Below we give the electron affinity, band gap and ionisation energy for 7 films with (010) faces, as calculated with r2SCAN in the unnamed code. All calculations use structures that we first relax with PBEsol.

```
crystal          crystal structure    film  electron affinity (eV)  band gap (eV)  ionisation energy (eV)
SnO2(010)                     Pbca   4.8 Å                     5.7          2.924                    8.62
AlGaIn2As4(010)                 Cm   6.2 Å                     4.7          0.586                    5.26
NbAlO4(010)                   Pnc2   6.9 Å                     4.6          3.236                    7.88
Si4Ge3SnC2(010)                 Cm   3.6 Å                     4.0          1.037                    5.05
Zn2SeS(010)                     Cm   9.7 Å                     3.4          2.663                    6.10
Na2CeYSe4(010)                C2/m   4.2 Å                     3.1          0.931                    4.04
Na2MnCl4(010)                 Pbam  17.6 Å                     2.6          3.101                    5.71
```

Of all entries, SnO2(010) shows the highest ionisation energy, at 8.62 eV, while Na2CeYSe4(010) shows the lowest ionisation energy, at 4.04 eV. The band gap and the ionisation energy follow a common trend: where the band gap is larger, the ionisation energy is usually higher too. The trend does not hold for NbAlO4(010) and SnO2(010). Although the band gap of NbAlO4(010) is larger (3.236 eV against 2.924 eV), its ionisation energy is lower (7.88 eV against 8.62 eV).